Here we collect 15 crystals that contain zinc and their formation energy, maximum zone-centre phonon frequency without LO shift and minimum optical phonon frequency. Every value was calculated with MACE-MPA-0, using MACE 0.3.16.

| crystal | formation energy (eV/atom) | max. phonon at Γ, no LO shift (cm⁻¹) | min. optical phonon at Γ (cm⁻¹) |
|---|---|---|---|
| SrZnOsO4 (I4mm) | -1.50 | 820.2 | -206.15 |
| Zn4SiSnO8 (I-4) | -1.84 | 808.6 | 79.68 |
| ZnInAuO4 (R3m) | -0.96 | 569.3 | -122.67 |
| BaZnCd2O4 (P4/mmm) | -1.23 | 556.4 | -174.24 |
| Zn2CdGeO4 (Pm) | -1.32 | 550.1 | 53.64 |
| Mg2ZnGeO4 (P4/mmm) | -1.87 | 366.8 | -330.11 |
| Li4ZnAg2Sn (R3m) | -0.30 | 342.0 | 53.58 |
| Zn5CdSeS5 (P3m1) | -0.75 | 313.4 | 32.77 |
| Zn3TeSeS (P3m1) | -0.63 | 281.6 | 39.82 |
| ZnHg2Se2S (Cm) | -0.36 | 259.6 | 24.82 |
| ZnInCdPt (P4mm) | -0.17 | 198.9 | 55.55 |
| ZnPbTeSe (P3m1) | -0.40 | 182.8 | 19.89 |
| ZnCu2PbTe4 (Aem2) | -0.19 | 170.1 | 25.28 |
| ZnCdTe2 (P3m1) | -0.48 | 155.7 | 34.29 |
| Y3Zn2Cu (P4/mmm) | -0.32 | 134.8 | 69.55 |

Of all crystals in the table, ZnInCdPt has the highest formation energy (-0.17 eV/atom) and Mg2ZnGeO4 the lowest formation energy (-1.87 eV/atom). There is a rough trend that the formation energy is lower where the maximum zone-centre phonon frequency without LO shift is higher. Li4ZnAg2Sn and ZnCdTe2 go the other way. Although the maximum zone-centre phonon frequency without LO shift of Li4ZnAg2Sn (342.0 cm⁻¹) is higher than that of ZnCdTe2 (155.7 cm⁻¹), the formation energy of Li4ZnAg2Sn (-0.30 eV/atom) is higher than that of ZnCdTe2 (-0.48 eV/atom).

A negative value in the phonon table marks an imaginary frequency, which means the structure is not stable in this form.